**Table of lattice parameter c and volume per atom for crystals of the NiAs type**

For 8 crystals of the NiAs type, the lattice parameter c and volume per atom were calculated with MS2 in GPAW 26.7.0 and are given in the table. The mean atomic mass is not a result of the calculations but follows from the formula.

```
crystal  mean atomic mass (u)  c (Å)  volume per atom (Å³)
BN                       12.4   3.99                  5.32
HfC                      95.3   5.72                 13.04
MoP                      63.5   6.44                 14.39
GaP                      50.3   6.03                 16.94
AlAs                     51.0   5.89                 17.95
PdTe                    117.0   5.63                 20.92
MgTe                     76.0   6.80                 25.94
CdTe                    120.0   7.00                 27.30
```

The largest lattice parameter c in the table belongs to CdTe, at 7.00 Å, and the smallest to BN, at 3.99 Å. A larger volume per atom mostly goes with a larger lattice parameter c in this table. The tendency does not hold for PdTe and MoP. Although PdTe has a larger volume per atom, 20.92 Å³ against 14.39 Å³, its lattice parameter c of 5.63 Å is smaller than the 6.44 Å of MoP. The mean lattice parameter c is 6.48 Å for the 3 crystals that contain tellurium and 5.61 Å for the others.